## Calculated lattice parameter a and density of states near the Fermi level for crystals of space group Pmmm that contain molybdenum

So what's in the table: 9 crystals of space group Pmmm that contain molybdenum, with lattice parameter a and density of states near the Fermi level for each, worked out using PBE in VASP.

```
crystal     a (Å)  DOS within 0.2 eV of the Fermi level (states/eV per atom)
Ti2NbRu4Mo   3.04                                                        0.9
NbW2Mo       3.20                                                        0.4
TiAlCoMo     3.20                                                        1.1
HfTaMo2Si4   3.38                                                        0.6
Hf2VMoSi4    3.66                                                        0.8
ZrHf2MoSi4   3.76                                                        0.6
MoSnO4F2     3.84                                                        0.2
HfMoO4F2     3.90                                                        0.2
ZrMoO4F2     3.91                                                        0.2
```

The 3 crystals that contain oxygen have a mean density of states near the Fermi level of 0.2 states/eV per atom, the rest 0.7 states/eV per atom. Crystals with a higher density of states near the Fermi level mostly have a smaller lattice parameter a. Hf2VMoSi4 and NbW2Mo don't follow the trend. The density of states near the Fermi level of Hf2VMoSi4 is 0.8 states/eV per atom, that of NbW2Mo 0.4 states/eV per atom, yet Hf2VMoSi4 has the larger lattice parameter a: 3.66 Å against 3.20 Å.